The 17 point defects in crystals that contain phosphorus in the table below are compared by their maximum shift of a host atom and defect formation energy. Every entry is a calculated value, obtained with SevenNet-l3i5+D3(BJ) as implemented in SevenNet.

```
crystal,crystal structure,defect,max. shift of a host atom (Å),defect formation energy (eV)
BaSrPI,R3m,"I interstitial, cell of 29 atoms",3.8,-0.997
CsPH2O4,P2_1/m,"O vacancy (site 1 of 3), cell of 31 atoms",1.0,3.378
AlIn3P4,P-43m,"P interstitial, cell of 33 atoms",1.0,1.899
In4PN3,P-43m,"P interstitial, cell of 33 atoms",0.9,0.969
In3AsP2,I-4m2,"As vacancy, cell of 29 atoms",0.5,1.978
Ga5InP6,Cm,"Ga vacancy (site 4 of 5), cell of 23 atoms",0.5,3.264
GaBP2,R3m,"Ga-on-B antisite, cell of 28 atoms",0.3,-1.060
Al4GaP5,R3m,"Al vacancy (site 3 of 4), cell of 29 atoms",0.3,3.899
AlGa2P3,P3m1,"Al vacancy (site 2 of 2), cell of 47 atoms",0.3,3.510
Al2AsPO8,P222,"As-on-Al antisite (site 2 of 2), cell of 24 atoms",0.2,6.008
InP,zinc blende,"In vacancy, cell of 31 atoms",0.2,2.589
GaIn5Sb2P4,C222,"Sb-on-In antisite (site 1 of 3), cell of 24 atoms",0.2,1.036
Ga2In4As3P3,Cm,"As-on-Ga antisite (next to 1 As and 3 P), cell of 24 atoms",0.1,1.593
NaPdPSe4,I4/mcm,"P-on-Pd antisite, cell of 28 atoms",0.1,1.078
In3As2P,P3m1,"P-on-As antisite (site 1 of 2), cell of 24 atoms",0.1,-0.059
AlP,zinc blende,"P-on-Al antisite, cell of 54 atoms",0.0,0.887
AlGaSbP,Cm,"Al-on-Ga antisite, −1.5% biaxial strain in the (10-10) plane, cell of 36 atoms",0.0,0.043
```

No consistent connection between maximum shift of a host atom and defect formation energy can be read from these values.